Crystals that contain lanthanum, densities of states near the Fermi level

I calculated the densities of states near the Fermi level of 9 crystals that contain lanthanum with r2SCAN in VASP 6.6.1, and the table below lists the results. Unlike the other columns, the mean atomic mass is not computed but read off the formula.

```
crystal     structure  DOS within 0.2 eV of the Fermi level (states/eV per atom)  mean atomic mass (u)
LaPt             Cmcm                                                        0.7                   167
LaCoPb2          Cmcm                                                        0.6                   153
La2InAgSb4      P-4m2                                                        0.4                   123
LaCd4          I4/mmm                                                        0.7                   118
LaAsP2           C2/m                                                        0.4                    69
LaSc3           Fm-3m                                                        1.3                    68
SrLaCuO4         I4mm                                                        0.3                    51
La2AlRuO6        I4/m                                                        0.3                    50
La2TiVO6        Fm-3m                                                        0.2                    47
```

Where the density of states near the Fermi level is higher, the mean atomic mass is usually higher too. The rule is not strict. Compare LaSc3 and LaCoPb2. The density of states near the Fermi level of LaSc3 is higher (1.3 states/eV per atom against 0.6 states/eV per atom), and still its mean atomic mass is lower (68 u against 153 u). Averaged over the 3 crystals that contain oxygen, the density of states near the Fermi level is 0.3 states/eV per atom. For the rest it is 0.7 states/eV per atom. I get the lowest density of states near the Fermi level for La2TiVO6 (0.2 states/eV per atom) and the highest density of states near the Fermi level for LaSc3 (1.3 states/eV per atom). Not all of these crystals are known to be makeable. Calculations like these cannot settle that, and some exist only on paper.